## A table of computed mean nearest-neighbour distance and band gap for films that contain oxygen

This table gives computed mean nearest-neighbour distance and band gap for 14 films that contain oxygen. The calculations used PBE as implemented in GPAW.

| crystal | crystal structure | film | mean nearest-neighbour distance (Å) | band gap (eV) |
|---|---|---|---|---|
| HfO2(100) | P4_2/nmc | 14.4 Å | 2.05 | 3.735 |
| GeO2(0001) | P3_121 | 11.5 Å | 1.77 | 3.316 |
| SiO2(110) | C222_1 | 13.2 Å | 1.60 | 1.597 |
| SnO2(100) | rutile | 12.1 Å | 2.06 | 1.378 |
| HfSnO4(010) | Cmmm | 10.3 Å | 2.04 | 1.270 |
| MgZnO2(110) | P4/mmm | 4.3 Å | 2.13 | 1.205 |
| Zn2CdO3(010) | Imm2 | 20.4 Å | 2.01 | 0.501 |
| WO2(001) | P4_2/mnm | 4.1 Å | 1.96 | 0.000 |
| VO2(010) | Pnma | 5.8 Å | 1.78 | 0.000 |
| HfWO4(101) | P4/mmm | 5.8 Å | 2.10 | 0.000 |
| Hf3WO8(010) | Cmmm | 3.5 Å | 2.00 | 0.000 |
| TiWO4(010) | Cmmm | 6.9 Å | 1.94 | 0.000 |
| W2SO3(100) | – | 10 Å, S at the surface | 2.01 | 0.000 |
| Fe2O3(0001) | R-3c | 8.9 Å | 1.89 | 0.000 |

The band gap and the mean nearest-neighbour distance show no clear relation in this table. The mean nearest-neighbour distance reaches its maximum of 2.13 Å for MgZnO2(110). Its minimum, 1.60 Å, belongs to SiO2(110).